## The surface energy and mean nearest-neighbour distance of films that contain nitrogen

This table collects the surface energy and mean nearest-neighbour distance of 15 films that contain nitrogen. Each value was calculated in MACE with MACE-MPA-0+D3(BJ).

```
crystal,crystal structure,film,surface energy (J/m²),mean nearest-neighbour distance (Å)
GeN2(001),Pa-3,4.7 Å,1.117,1.57
YScAl2N4(11-20),R-3m,7.8 Å,2.545,2.03
La2Si3N4O3(100),P-42_1m,7.8 Å,2.337,1.76
Si3N4(0001),P6_3/m,5.9 Å,2.998,1.67
Al2GaN3(010),Imm2,4.7 Å,2.659,1.84
Ge2N2O(010),Cmc2_1,8.7 Å,1.673,1.78
Sc3Al2N5(001),Immm,15.2 Å,3.141,2.07
ScAlN2(110),P4/mmm,12.9 Å,1.524,2.09
TaNO(001),P2_1/c,7.7 Å,1.826,1.96
GaInN2(11-20),R3m,6.8 Å,1.530,1.95
Ge2SnN4(010),P2_1/m,8.0 Å,1.738,1.84
Al3P2N(11-20),P3m1,5.4 Å,0.963,2.08
CsCSN(100),Pnma,7.9 Å,0.256,1.77
YSc2In3N6(100),C2/m,14.7 Å,2.418,2.22
Ga3AlN4(010),Cm,7.9 Å,2.115,1.88
```

Among these crystals, Sc3Al2N5(001) has the highest surface energy, at 3.141 J/m², and CsCSN(100) the lowest, at 0.256 J/m². The surface energy and the mean nearest-neighbour distance show no clear relation in this table.